For 9 crystals of space group R3m that contain sulfur, the formation energy, mean nearest-neighbour distance and Poisson's ratio were calculated with PBEsol using VASP. The results are collected in the following table.

```
crystal     formation energy (eV/atom)  mean nearest-neighbour distance (Å)  Poisson's ratio
Cd3HgTe3S                        −0.34                                 2.66           0.3533
Cd3HgSe3S                        −0.47                                 2.58           0.3718
ZnCd3Te3S                        −0.42                                 2.55           0.3456
InCdPS                           −0.40                                 2.52           0.3264
Zn3CdSe2S2                       −0.68                                 2.38           0.3293
Zn4HgS5                          −0.66                                 2.34           0.3257
TaCu3SeS3                        −0.59                                 2.33           0.2446
NbCu3SeS3                        −0.60                                 2.32           0.2434
VCu3SeS3                         −0.59                                 2.24           0.2586
```

The Poisson's ratio ranges from 0.2434 for NbCu3SeS3 to 0.3718 for Cd3HgSe3S. The data suggest that Poisson's ratio and mean nearest-neighbour distance are linked, in the sense that a larger mean nearest-neighbour distance is mostly found together with a higher Poisson's ratio. The trend does not hold for all pairs. The Poisson's ratio of Cd3HgSe3S is higher than that of Cd3HgTe3S (0.3718 against 0.3533), but its mean nearest-neighbour distance is smaller (2.58 Å against 2.66 Å). The sequence VCu3SeS3 0.2586, NbCu3SeS3 0.2434, TaCu3SeS3 0.2446 follows one element down its group while the other elements stay the same. Over this sequence the Poisson's ratio changes direction rather than rising or falling throughout.